**A table of net spin moment per atom and band gap for crystals that contain oxygen**

We calculated the net spin moment per atom and band gap of 8 crystals that contain oxygen with PBE, using CP2K, and list them in the table. All structures had been relaxed with PBEsol before the properties were calculated with a different method. The mean atomic mass needs no calculation of the crystal, since it follows from the formula alone.

<table>
<tr><th>crystal</th><th>structure</th><th>net moment per atom (μB)</th><th>mean atomic mass (u)</th><th>band gap (eV)</th></tr>
<tr><td>V2CrInO8</td><td>C2/m</td><td>0.2</td><td>33.06</td><td>1.3</td></tr>
<tr><td>SrFeCuO3</td><td>P2/m</td><td>0.5</td><td>42.50</td><td>0.0</td></tr>
<tr><td>Ba2FeCuO6</td><td>Fm-3m</td><td>0.0</td><td>49.00</td><td>0.0</td></tr>
<tr><td>TiNiO3</td><td>R-3</td><td>0.4</td><td>30.91</td><td>1.1</td></tr>
<tr><td>TiCrO4</td><td>Pmn2_1</td><td>0.3</td><td>27.31</td><td>0.0</td></tr>
<tr><td>BaMoB2O6</td><td>R-3</td><td>0.0</td><td>35.09</td><td>0.0</td></tr>
<tr><td>MnP2O6</td><td>P-31m</td><td>0.6</td><td>23.65</td><td>2.4</td></tr>
<tr><td>YCrO3</td><td>Pnma</td><td>0.6</td><td>37.78</td><td>1.4</td></tr>
</table>

Crystals with a larger net spin moment per atom tend to have a larger band gap as well. SrFeCuO3 and V2CrInO8 provide a counterexample. The net spin moment per atom of SrFeCuO3 is larger (0.5 μB against 0.2 μB), but the band gap of SrFeCuO3 is smaller (0.0 eV against 1.3 eV).